### Crystals that contain silicon: formation energy, band gap and mean nearest-neighbour distance

I ran 10 crystals that contain silicon through VASP at the MS1 level. The table gives their formation energy, band gap and mean nearest-neighbour distance. The mean atomic mass only depends on the formula. It isn't one of the calculated values.

| crystal | mean atomic mass (u) | formation energy (eV/atom) | band gap (eV) | mean nearest-neighbour distance (Å) |
|---|---|---|---|---|
| Ti2V2Si4As3P (I4mm) | 47.1 | -0.49 | 0.00 | 2.53 |
| Nb2V2Si4As3P (I4mm) | 54.6 | -0.47 | 0.00 | 2.54 |
| CdAu2SiTe4 (I-42m) | 130.6 | -0.14 | 0.00 | 2.64 |
| Be2SiSnSb4 (I-4) | 81.5 | 0.05 | 0.26 | 2.52 |
| Be2SiSnSb2As2 (P1) | 69.8 | -0.08 | 0.44 | 2.37 |
| Ca3SiO (Imma) | 32.9 | -1.49 | 0.60 | 2.52 |
| Sr6Si2SO (C2/m) | 63.0 | -1.15 | 1.07 | 2.74 |
| CdSiAs2 (I-42d) | 72.6 | -0.12 | 1.09 | 2.44 |
| Cd2SiGeP4 (I-4) | 56.2 | -0.16 | 1.80 | 2.35 |
| Si2N2O (Cmc2_1) | 20.0 | -1.69 | 5.65 | 1.67 |

There is a rough inverse trend. A larger band gap mostly comes with a smaller mean nearest-neighbour distance. It doesn't hold for every pair. Sr6Si2SO has a band gap of 1.07 eV and Ti2V2Si4As3P one of 0.00 eV. Still, the mean nearest-neighbour distance of Sr6Si2SO (2.74 Å) is larger than that of Ti2V2Si4As3P (2.53 Å). The mean band gap is 2.44 eV for the 3 crystals that contain oxygen. For all others it is 0.51 eV. These calculations do not show whether all of these crystals can be made. Some exist only on paper.